For 13 films that contain arsenic, we calculated the ionisation energy, surface energy, minimum direct gap and electron affinity with PBEsol, using VASP 6.6.1, and gathered the results in the table.

\begin{tabular}{lrrrrrr}
\hline
crystal & crystal structure & film & ionisation energy (eV) & surface energy (J/m²) & minimum direct gap (eV) & electron affinity (eV) \\
\hline
In5Sb2As3(11-20) & R3m & 6.6 Å & 4.789 & 0.492 & 0.550 & 4.52 \\
Ga5AsP4(11-20) & R3m & 3.9 Å & 5.499 & 0.656 & 1.935 & 3.79 \\
LuZnCuAs2(11-20) & P3m1 & 4.0 Å & 4.590 & 0.807 & 1.251 & 3.46 \\
GaAlAs2(010) & Cm & 10.0 Å & 5.299 & 0.671 & 1.551 & 4.00 \\
AlInAsP(11-20) & R3m & 10.2 Å & 5.247 & 0.686 & 1.187 & 4.39 \\
NaAsF6(001) & Fm-3m & 4.0 Å & 9.448 & 0.096 & 5.407 & 4.06 \\
GaAgAsBr(010) & Cc & 12.5 Å & 4.859 & 0.205 & 0.661 & 4.20 \\
Al2AsN(010) & Cm & 7.1 Å & 4.470 & 0.560 & 0.536 & 3.93 \\
AlIn4As3P2(100) & I-4m2 & 4.2 Å & 5.248 & 0.538 & 1.603 & 3.66 \\
Ga5As2P3(11-20) & R3m & 5.9 Å & 5.230 & 0.827 & 0.467 & 4.99 \\
AlInSbAs(11-20) & R3m & 4.3 Å & 5.210 & 0.412 & 1.517 & 3.70 \\
GaIn2AsP2(11-20) & P3m1 & 6.2 Å & 5.168 & 0.654 & 0.699 & 4.72 \\
Al2GaSb2As(010) & Imm2 & 19.1 Å & 4.788 & 0.657 & 0.615 & 4.33 \\
\hline
\end{tabular}

A larger minimum direct gap mostly comes with a higher ionisation energy. LuZnCuAs2(11-20) and Ga5As2P3(11-20) go against this trend. LuZnCuAs2(11-20) has the larger minimum direct gap (1.251 eV against 0.467 eV), yet its ionisation energy is lower, at 4.590 eV against 5.230 eV. Of all the crystals here, NaAsF6(001) has the largest minimum direct gap (5.407 eV) and Ga5As2P3(11-20) the smallest (0.467 eV).